Crystals that contain magnesium compared by mean nearest-neighbour distance and effective electron mass

Using VASP 6.6.1 and PBE, I worked out the mean nearest-neighbour distance and effective electron mass of 7 crystals that contain magnesium. The results are gathered in the table. No calculation lies behind the mean atomic mass. The formula fixes it.

| crystal | structure | mean nearest-neighbour distance (Å) | mean atomic mass (u) | electron mass (mₑ) |
|---|---|---|---|---|
| YbMg2BiSb | P3m1 | 2.98 | 110 | 0.250 |
| MgZnSn2O6 | Cm | 2.01 | 42 | 0.252 |
| MgCd5Se3S3 | P3m1 | 2.57 | 77 | 0.112 |
| Mg5ZnO6 | C2/m | 2.12 | 24 | 0.320 |
| Mg4Zn3O7 | R-3m | 2.14 | 29 | 0.280 |
| MgSiO3 | Cm | 1.75 | 20 | 0.428 |
| Mg2ZnO3 | C2/m | 2.12 | 27 | 0.289 |

As a rule of thumb, the effective electron mass and the mean atomic mass pull in opposite directions here: where the effective electron mass is larger, the mean atomic mass tends to be lower. YbMg2BiSb and MgCd5Se3S3 break the pattern. With 0.250 mₑ, YbMg2BiSb has the larger effective electron mass (against 0.112 mₑ for MgCd5Se3S3), while its mean atomic mass of 110 u is higher than the 77 u of MgCd5Se3S3.